7 crystals with the wurtzite structure listed. Their band gap and volume per atom were calculated with mBEEF, run in VASP. Mean atomic mass is not a calculated result. It follows from the formula.

```
crystal  mean atomic mass (u)  band gap (eV)  volume per atom (Å³)
HgSe                      140          0.000                 29.64
SiGe                       50          0.957                 21.02
CdSe                       96          1.266                 29.33
SiC                        20          2.845                 10.25
CdTe                      120          1.149                 35.47
CdS                        72          1.892                 25.83
BP                         21          1.408                 11.51
```

SiC has the largest band gap in the table, 2.845 eV. HgSe has the smallest, 0.000 eV. Most crystals here follow one pattern. The higher the mean atomic mass, the smaller the band gap. A few break it. CdSe and SiGe go against this. Mean atomic mass: 96 u for CdSe, 50 u for SiGe. Band gap: 1.266 eV for CdSe, 0.957 eV for SiGe. So CdSe has the higher mean atomic mass but the larger band gap. One element changes down a group: CdS 1.892 eV, CdSe 1.266 eV, CdTe 1.149 eV. Band gap falls at each step.